Table of maximum atomic spin moment, mean nearest-neighbour distance and density for crystals of space group Fm-3m

Listed here are maximum atomic spin moment, mean nearest-neighbour distance and density for 14 crystals of space group Fm-3m. The values were obtained from calculations with LDA in VASP.

```json
[
  {"crystal": "FeCoPb2O6", "max. spin moment of an atom (μB)": 2.357, "mean nearest-neighbour distance (Å)": 2.033, "density (g/cm³)": 9.8},
  {"crystal": "Mn6GaCuN2", "max. spin moment of an atom (μB)": 0.747, "mean nearest-neighbour distance (Å)": 1.990, "density (g/cm³)": 8.2},
  {"crystal": "Mn6ZnGaN2", "max. spin moment of an atom (μB)": 0.951, "mean nearest-neighbour distance (Å)": 1.999, "density (g/cm³)": 8.1},
  {"crystal": "La2RuBiO6", "max. spin moment of an atom (μB)": 0.480, "mean nearest-neighbour distance (Å)": 2.159, "density (g/cm³)": 8.1},
  {"crystal": "La2InRuO6", "max. spin moment of an atom (μB)": 0.449, "mean nearest-neighbour distance (Å)": 2.131, "density (g/cm³)": 7.7},
  {"crystal": "La2AlRuO6", "max. spin moment of an atom (μB)": 0.000, "mean nearest-neighbour distance (Å)": 2.026, "density (g/cm³)": 7.5},
  {"crystal": "La2ScRuO6", "max. spin moment of an atom (μB)": 0.240, "mean nearest-neighbour distance (Å)": 2.116, "density (g/cm³)": 7.1},
  {"crystal": "La2TiNiO6", "max. spin moment of an atom (μB)": 1.465, "mean nearest-neighbour distance (Å)": 2.068, "density (g/cm³)": 7.1},
  {"crystal": "Cs2TlFeF6", "max. spin moment of an atom (μB)": 4.078, "mean nearest-neighbour distance (Å)": 2.240, "density (g/cm³)": 5.9},
  {"crystal": "Sr2TiMnO6", "max. spin moment of an atom (μB)": 2.497, "mean nearest-neighbour distance (Å)": 2.037, "density (g/cm³)": 5.7},
  {"crystal": "HfCoF6", "max. spin moment of an atom (μB)": 2.668, "mean nearest-neighbour distance (Å)": 1.966, "density (g/cm³)": 4.8},
  {"crystal": "Ti3Al", "max. spin moment of an atom (μB)": 0.438, "mean nearest-neighbour distance (Å)": 2.729, "density (g/cm³)": 4.5},
  {"crystal": "Sr2TiMnS6", "max. spin moment of an atom (μB)": 2.302, "mean nearest-neighbour distance (Å)": 2.455, "density (g/cm³)": 4.0},
  {"crystal": "Li6NiCl8", "max. spin moment of an atom (μB)": 1.375, "mean nearest-neighbour distance (Å)": 2.415, "density (g/cm³)": 2.6}
]
```

- The maximum atomic spin moment ranges from 0.000 μB for La2AlRuO6 to 4.078 μB for Cs2TlFeF6.
- The maximum atomic spin moment and the density do not appear to be related in any clear way here.
- The mean maximum atomic spin moment is 0.292 μB for the 4 crystals that contain ruthenium and 1.888 μB for all others.